### Table of mean nearest-neighbour distance and density for crystals of three elements

This table gives the mean nearest-neighbour distance and density of 8 crystals of three elements. The values are results of calculations with PBE in GPAW.

| crystal | mean nearest-neighbour distance (Å) | density (g/cm³) |
|---|---|---|
| PbClF (half-Heusler) | 2.86 | 6.011 |
| La4Y2O9 (C2/m) | 2.33 | 6.166 |
| CoNi3Si8 (C2/m) | 2.33 | 4.803 |
| LaOs3Si2 (P6/mmm) | 2.61 | 12.401 |
| HfTaB4 (Pmmm) | 2.02 | 11.637 |
| LiGaS2 (R3m) | 2.44 | 3.179 |
| Na3BiO4 (P2/c) | 2.22 | 5.214 |
| SiGe2Pb (P3m1) | 2.52 | 5.839 |

Knowing the density of a crystal in this table does not tell us much about its mean nearest-neighbour distance. The mean nearest-neighbour distance reaches its maximum for PbClF and its minimum for HfTaB4. The two values are 2.86 Å and 2.02 Å.

Calculated with PBE, volumes are usually slightly too large. This makes the densities slightly too low.